Net spin moment per atom and density across crystals that contain nickel

This brief covers 7 crystals that contain nickel. The net spin moment per atom and density in the table come from my r2SCAN calculations in VASP.

| crystal | net moment per atom (μB) | density (g/cm³) |
|---|---|---|
| MnNiRhGe (F-43m) | 1.2 | 9.19 |
| Al2Co3Ni2Cu3 (Pm) | 0.7 | 7.64 |
| Fe3Co2Ni (P4/mmm) | 2.2 | 8.35 |
| Fe3CoNi4B4 (Amm2) | 0.8 | 7.91 |
| MnNi2Sn (Heusler) | 1.1 | 8.86 |
| MnNi6Pd (P4/mmm) | 1.0 | 9.25 |
| Fe12CoNiPt2 (I4/mmm) | 2.4 | 9.95 |

The density is highest for Fe12CoNiPt2 and lowest for Al2Co3Ni2Cu3, at 9.95 g/cm³ and 7.64 g/cm³ respectively. I see a tendency for a larger net spin moment per atom to go with a higher density. It is not without exceptions. I note an exception in Fe3Co2Ni and MnNi6Pd. The net spin moment per atom is 2.2 μB for Fe3Co2Ni and 1.0 μB for MnNi6Pd, and the density is 8.35 g/cm³ and 9.25 g/cm³, so the density of Fe3Co2Ni is lower.